## Computed defect formation energy and gap between filled and empty levels for a set of tellurium vacancies in crystals that contain selenium

Using the unnamed code, we computed the defect formation energy and gap between filled and empty levels of 10 tellurium vacancies in crystals that contain selenium at the PBE+D3(BJ) level. The results are listed in the table.

| crystal | crystal structure | defect | defect formation energy (eV) | gap between filled and empty levels (eV) |
|---|---|---|---|---|
| Ga3InTe2Se2 | P3m1 | Te vacancy (next to 3 Ga), cell of 31 atoms | 2.451 | 0.0 |
| In4TeSeS2 | P3m1 | Te vacancy, cell of 31 atoms | 1.296 | 0.5 |
| Bi3Te2Se | P3m1 | Te vacancy (site 4 of 4), cell of 35 atoms | 1.910 | 0.1 |
| Sb4Te3Se3 | C2/m | Te vacancy (6-fold site), cell of 29 atoms | 1.612 | 0.0 |
| Mo2Te2SeS | P3m1 | Te vacancy (site 2 of 2), cell of 23 atoms | 2.534 | 0.0 |
| Bi2Sb4Te7Se2 | Cm | Te vacancy (site 2 of 7), cell of 29 atoms | 1.623 | 0.3 |
| In2TeSe | Cm | Te vacancy (site 1 of 4), cell of 31 atoms | 1.517 | 0.6 |
| BiSb5Te6Se3 | Cm | Te vacancy (site 5 of 6), cell of 44 atoms | 1.687 | 0.2 |
| Ga4TeSe3 | P3m1 | Te vacancy, cell of 31 atoms | 1.925 | 0.1 |
| BiSb3Te5Se | R3m | Te vacancy (site 3 of 5), cell of 29 atoms | 1.396 | 0.3 |

The defect formation energy and the gap between filled and empty levels are inversely correlated: where the defect formation energy is higher, the gap between filled and empty levels is usually smaller. For the Te vacancy in Bi3Te2Se and the Te vacancy in Sb4Te3Se3 the trend is reversed: the Te vacancy in Bi3Te2Se has the higher defect formation energy of the two (1.910 eV against 1.612 eV), while its gap between filled and empty levels is larger (0.1 eV against 0.0 eV). For the 3 crystals that contain indium, we obtain a mean gap between filled and empty levels of 0.4 eV, while the rest average 0.1 eV.